The table lists surface energy and mean nearest-neighbour distance for 10 films that contain antimony. All values were calculated with MACE-MPA-0 in MACE 0.3.16.

| crystal | crystal structure | film | surface energy (J/m²) | mean nearest-neighbour distance (Å) |
|---|---|---|---|---|
| AuSbTe2(11-20) | R3m | 8.3 Å | 0.24 | 2.7488 |
| Ga2InSbAs2(11-20) | P3m1 | 4.3 Å | 0.40 | 2.5148 |
| AlIn2Sb2As(11-20) | P3m1 | 8.9 Å | 0.42 | 2.6494 |
| AlSb(110) | zinc blende | 6.6 Å | 0.49 | 2.6588 |
| PbSbAsO6(11-20) | P312 | 5.2 Å | 0.59 | 1.8903 |
| Ni2SbAs(11-20) | P-6m2 | 11.3 Å | 0.86 | 2.4467 |
| VFeSb(110) | half-Heusler | 10.2 Å | 1.27 | 2.4205 |
| CaSb2O6(11-20) | P-31m | 7.9 Å | 1.28 | 2.0177 |
| Zr6ZnSb2(10-10) | P-62m | 6.6 Å | 1.30 | 2.8499 |
| TaFeSb(110) | half-Heusler | 18.9 Å | 1.61 | 2.5219 |

Sorting these crystals by surface energy gives no clear order in mean nearest-neighbour distance. The surface energy of CaSb2O6(11-20) (1.28 J/m²) is close to that of Zr6ZnSb2(10-10) (1.30 J/m²). The mean nearest-neighbour distance, though, is 2.0177 Å for CaSb2O6(11-20) and 2.8499 Å for Zr6ZnSb2(10-10). The mean nearest-neighbour distance is largest for Zr6ZnSb2(10-10) (2.8499 Å) and smallest for PbSbAsO6(11-20) (1.8903 Å).